# Crystals of space group P4/mcc: formation energy and lattice parameter a

The values of formation energy and lattice parameter a in this table are calculated, not measured. They come from PBEsol runs in Quantum ESPRESSO for 10 crystals of space group P4/mcc. The mean atomic mass is given for reference. It follows from the formula alone.

| crystal | mean atomic mass (u) | formation energy (eV/atom) | a (Å) |
|---|---|---|---|
| Sr2ZrTiO6 | 41.0 | -3.3137 | 5.5986 |
| Sr2TiSnO6 | 43.8 | -2.7875 | 5.5688 |
| Ti4NiP | 46.9 | -0.6703 | 5.9281 |
| Sr2RuSnO6 | 49.1 | -2.0641 | 5.6008 |
| Sr2TaGaO6 | 52.2 | -2.8438 | 5.5415 |
| ZrTiPb2O6 | 64.9 | -2.4512 | 5.6366 |
| Nb4NiSi | 76.4 | -0.3981 | 6.1654 |
| Nb4NiSn | 91.5 | -0.0465 | 6.2797 |
| Zr4AuP | 98.8 | -0.7707 | 6.5531 |
| NbTe4 | 120.7 | -0.3249 | 6.4900 |

In this table, the lattice parameter a tends to be larger where the formation energy is higher. Nb4NiSi has a higher formation energy than Zr4AuP, at -0.3981 eV/atom against -0.7707 eV/atom. Yet its lattice parameter a is smaller, at 6.1654 Å against 6.5531 Å.